Comparing substitution energy and density of states near the Fermi level among point defects in crystals that contain silicon

For 9 point defects in crystals that contain silicon, we collect here the substitution energy and density of states near the Fermi level as calculated with r2SCAN using VASP 6.6.1.

```json
[
  {"crystal": "Ti3VSi2Ge2", "crystal structure": "Pmmm", "defect": "Sn-doped, cell of 32 atoms", "substitution energy (eV)": 1.04, "DOS within 0.4 eV of the Fermi level (states/eV per atom)": 0.601},
  {"crystal": "Fe5SiB2", "crystal structure": "I4/mcm", "defect": "Ni-doped, cell of 32 atoms", "substitution energy (eV)": 0.16, "DOS within 0.4 eV of the Fermi level (states/eV per atom)": 0.544},
  {"crystal": "Hf5Si3", "crystal structure": "P6_3/mcm", "defect": "Ga-doped, cell of 32 atoms", "substitution energy (eV)": 0.60, "DOS within 0.4 eV of the Fermi level (states/eV per atom)": 0.444},
  {"crystal": "ZrHfTi2Si4", "crystal structure": "P-1", "defect": "In-doped, cell of 32 atoms", "substitution energy (eV)": 1.84, "DOS within 0.4 eV of the Fermi level (states/eV per atom)": 0.363},
  {"crystal": "Ni2MoSi3", "crystal structure": "R3m", "defect": "Sb-doped, cell of 24 atoms", "substitution energy (eV)": 1.48, "DOS within 0.4 eV of the Fermi level (states/eV per atom)": 0.479},
  {"crystal": "ThOs2Si2", "crystal structure": "I4/mmm", "defect": "Co-doped, cell of 25 atoms", "substitution energy (eV)": 0.26, "DOS within 0.4 eV of the Fermi level (states/eV per atom)": 0.429},
  {"crystal": "Sc2AlSi2", "crystal structure": "P4/mbm", "defect": "Ge-doped, cell of 30 atoms", "substitution energy (eV)": 0.98, "DOS within 0.4 eV of the Fermi level (states/eV per atom)": 0.396},
  {"crystal": "Si3Ge6Sn", "crystal structure": "R3m", "defect": "Bi-doped, cell of 30 atoms", "substitution energy (eV)": 1.39, "DOS within 0.4 eV of the Fermi level (states/eV per atom)": 0.145},
  {"crystal": "Si", "crystal structure": "I4_1/amd", "defect": "In-doped, cell of 48 atoms", "substitution energy (eV)": 0.52, "DOS within 0.4 eV of the Fermi level (states/eV per atom)": 0.351}
]
```

Within this table, the density of states near the Fermi level and the substitution energy show no clear relation to each other. Of all entries, In-doped ZrHfTi2Si4 shows the highest substitution energy, 1.84 eV, and Ni-doped Fe5SiB2 the lowest, 0.16 eV. Each defect is treated as neutral, and its energy is for atoms exchanged with the pure elements.